### Table of ionisation energy and minimum direct gap, single layers

This memo covers 13 single layers. For each, ionisation energy and minimum direct gap were calculated with LDA, using PySCF 2.15.1. Structures were not relaxed in these runs. They had been relaxed earlier with r2SCAN+rVV10.

```
crystal	ionisation energy (eV)	minimum direct gap (eV)
Ge4TeSe3	4.68	1.11
SnSe	4.84	1.12
GeSnSeS	4.97	1.31
MoTe2	5.10	1.08
Sn3Se3S	5.10	0.71
Ge2Sb2Se5	5.33	0.69
Ge2Sb2S5	5.51	0.70
GeO	5.57	2.14
SnO	5.74	2.83
WS2	5.92	1.90
BN	6.17	4.56
PbBr2	7.37	3.11
MoO3	8.74	2.61
```

The ionisation energy ranges from 4.68 eV for Ge4TeSe3 to 8.74 eV for MoO3. In most cases, a larger minimum direct gap goes with a higher ionisation energy. Ge4TeSe3 and Ge2Sb2Se5 do not fit. With 1.11 eV against 0.69 eV, Ge4TeSe3 has the larger minimum direct gap. Its ionisation energy, 4.68 eV, is nonetheless lower than that of Ge2Sb2Se5, 5.33 eV. The same kind of exception occurs for SnSe and Ge2Sb2S5. SnSe has the larger minimum direct gap, 1.12 eV compared with 0.70 eV. Its ionisation energy, however, is lower, 4.84 eV compared with 5.51 eV.